### Calculated distance to the site's neighbours and change in volume per atom for copper-doped crystals

The table below lists the distance to the site's neighbours and change in volume per atom of 10 copper-doped crystals, all calculated with PBEsol in GPAW 26.7.0.

| crystal | crystal structure | defect | mean distance to neighbours (Å) | change in volume (%) |
|---|---|---|---|---|
| Y2NiPdBi2 | R3m | Cu-doped, cell of 24 atoms | 2.840 | 0.84 |
| LiFeP | P4/nmm | Cu-doped, cell of 24 atoms | 2.310 | 0.42 |
| GaIr | CsCl type | Cu-doped, cell of 32 atoms | 2.577 | -0.31 |
| Zn2Co3O8 | P6_3mc | Cu-doped, cell of 26 atoms | 1.914 | -0.48 |
| Li3Ga2 | R-3m | Cu-doped, cell of 35 atoms | 2.825 | -0.65 |
| CdS | rock salt | Cu-doped, cell of 32 atoms | 2.557 | -0.80 |
| Li2InAg | F-43m | Cu-doped, cell of 32 atoms | 2.726 | -1.36 |
| Li11Mg | P-6m2 | Cu-doped, cell of 48 atoms | 2.927 | -2.59 |
| CdAs2 | I4_122 | Cu-doped, cell of 24 atoms | 2.451 | -3.06 |
| SnS | rock salt | Cu-doped, cell of 32 atoms | 2.667 | -3.27 |

Within this table, knowing the distance to the site's neighbours doesn't help much in guessing the change in volume per atom. Of all the crystals here, Cu-doped Zn2Co3O8 has the smallest distance to the site's neighbours, 1.914 Å, and Cu-doped Li11Mg the largest, 2.927 Å.